Outward shift of the neighbours and maximum shift of a host atom of nitrogen vacancies: calculated values

The table below lists the outward shift of the neighbours and maximum shift of a host atom of 7 nitrogen vacancies, as they were calculated with PET-MAD-S 1.6 in UPET 0.3.1.

```
crystal    crystal structure                                               defect  mean outward shift of neighbours (Å)  max. shift of a host atom (Å)
Al2Ga2PN3                 Cm            N vacancy (site 3 of 3), cell of 31 atoms                                 0.011                            0.1
AlGaInN3                P3m1  N vacancy (next to 1 Ga and 3 In), cell of 35 atoms                                -0.049                            0.3
Hf2TiN3               I4/mmm  N vacancy (next to 5 Hf and 1 Ti), cell of 29 atoms                                -0.007                            0.0
Ga3PN2                  P3m1            N vacancy (site 1 of 4), cell of 35 atoms                                -0.068                            0.5
TiN                rock salt                          N vacancy, cell of 31 atoms                                 0.034                            0.0
Ti8N5                  P-4m2            N vacancy (site 3 of 4), cell of 25 atoms                                 0.032                            0.1
WN                  wurtzite                          N vacancy, cell of 35 atoms                                -0.154                            0.2
```

The values of the outward shift of the neighbours spanned the range between the N vacancy in WN, with -0.154 Å, and the N vacancy in TiN, with 0.034 Å. Where the maximum shift of a host atom was larger, the outward shift of the neighbours was mostly smaller. This did not hold for the N vacancy in Ti8N5 and the N vacancy in Hf2TiN3. The maximum shift of a host atom of the N vacancy in Ti8N5 was larger (0.1 Å against 0.0 Å), while its outward shift of the neighbours was larger (0.032 Å against -0.007 Å). Averaged over the 3 crystals that contain titanium, the outward shift of the neighbours came to 0.020 Å, against -0.065 Å for the remaining crystals.